This table gives the mean nearest-neighbour distance, elastic constant C13, minimum optical phonon frequency and Young's modulus of 8 crystals of space group R3m as calculated with SevenNet-0 in SevenNet 0.13.0.

```
crystal     mean nearest-neighbour distance (Å)  C13 (GPa)  min. optical phonon at Γ (cm⁻¹)  Young's modulus (GPa)
InAuTeSe                                  2.669         13                             18.4                  18.73
In7Cu4Sb                                  2.769         50                             20.2                  29.45
Sc2Cd3O6                                  2.162         86                             32.2                  76.04
In2Cd3O6                                  2.194         81                             32.8                  67.21
ZrHfSn2O6                                 2.076         52                             46.4                 100.96
Hf2Ti2MoN5                                2.175        221                             58.6                 212.31
GaCuO2                                    1.911         78                             66.0                  60.00
Ti4CrFe2Co                                2.541        181                             89.3                 105.62
```

No crystal here exceeds Hf2Ti2MoN5 in Young's modulus, which reaches 212.31 GPa, and none falls below InAuTeSe, which comes to 18.73 GPa. As a rule, where the elastic constant C13 is higher, the Young's modulus is higher too.

Compare In2Cd3O6 with ZrHfSn2O6: although In2Cd3O6 has the higher elastic constant C13, 81 GPa as opposed to 52 GPa, its Young's modulus (67.21 GPa) is lower than that of ZrHfSn2O6 (100.96 GPa). A mean Young's modulus of 38.46 GPa is found for the 3 crystals that contain indium, compared with 110.99 GPa for all others.

It should be kept in mind that some of these crystals exist only on paper, and calculations like these do not show whether they can be made.